## Minimum direct gap and mean nearest-neighbour distance, crystals of space group Cm that contain sulfur

The minimum direct gap and mean nearest-neighbour distance of 11 crystals of space group Cm that contain sulfur were calculated with r2SCAN+D3(BJ), using VASP 6.6.1, and are given in the table.

| crystal | minimum direct gap (eV) | mean nearest-neighbour distance (Å) |
|---|---|---|
| Ga4SeS3 | 1.849 | 2.346 |
| Al6Se5S | 1.683 | 2.406 |
| W2Mo2Se3S5 | 1.656 | 2.429 |
| W5Se4S6 | 1.542 | 2.435 |
| Ga6Se5S | 1.530 | 2.417 |
| Mo4Se3S5 | 1.467 | 2.429 |
| Sn3Se2S4 | 1.418 | 2.597 |
| Mo4Te2SeS5 | 1.082 | 2.461 |
| HfSn2Se5S | 0.992 | 2.649 |
| In6Se5S | 0.901 | 2.614 |
| Ti2Sn3Se5S5 | 0.753 | 2.527 |

The minimum direct gap of Ga4SeS3, 1.849 eV, is the largest in the table. That of Ti2Sn3Se5S5, 0.753 eV, is the smallest. Mean nearest-neighbour distance tends to be smaller where minimum direct gap is larger. HfSn2Se5S and Ti2Sn3Se5S5 go against this: HfSn2Se5S has the larger minimum direct gap (0.992 eV against 0.753 eV) but the larger mean nearest-neighbour distance (2.649 Å against 2.527 Å). The 3 crystals that contain tin have a mean minimum direct gap of 1.054 eV, the rest 1.464 eV. Minimum direct gap decreases steadily down the group (Al6Se5S 1.683 eV, Ga6Se5S 1.530 eV, In6Se5S 0.901 eV).